Using the unnamed code with HISS+SOC, we calculated the electron affinity, minimum direct gap and ionisation energy of 6 films with (110) faces. The results are tabulated here. Geometry relaxation had been carried out with HSE06 before these calculations.

| crystal | crystal structure | film | electron affinity (eV) | minimum direct gap (eV) | ionisation energy (eV) |
|---|---|---|---|---|---|
| GaAlAs2(110) | I-42d | 14.0 Å | 4.14 | 2.3 | 5.8 |
| CdSiP2(110) | I-42d | 18.0 Å | 4.12 | 2.2 | 6.2 |
| GaAlSb2(110) | I-42d | 13.0 Å | 3.90 | 1.7 | 5.1 |
| Bi2SeO6(110) | Ccce | 8.0 Å | 3.84 | 4.2 | 8.1 |
| Mg2SbN3(110) | Cmc2_1 | 15.4 Å | 3.52 | 3.1 | 6.6 |
| Ba4P2O(110) | Cmce | 13.0 Å | 1.20 | 1.6 | 2.7 |

In general, minimum direct gap and ionisation energy rise together in this set. This does not hold for GaAlAs2(110) and CdSiP2(110): GaAlAs2(110) has the larger minimum direct gap (2.3 eV against 2.2 eV), but its ionisation energy is lower (5.8 eV against 6.2 eV). Among all entries, Bi2SeO6(110) has the largest minimum direct gap at 4.2 eV, while Ba4P2O(110) has the smallest at 1.6 eV.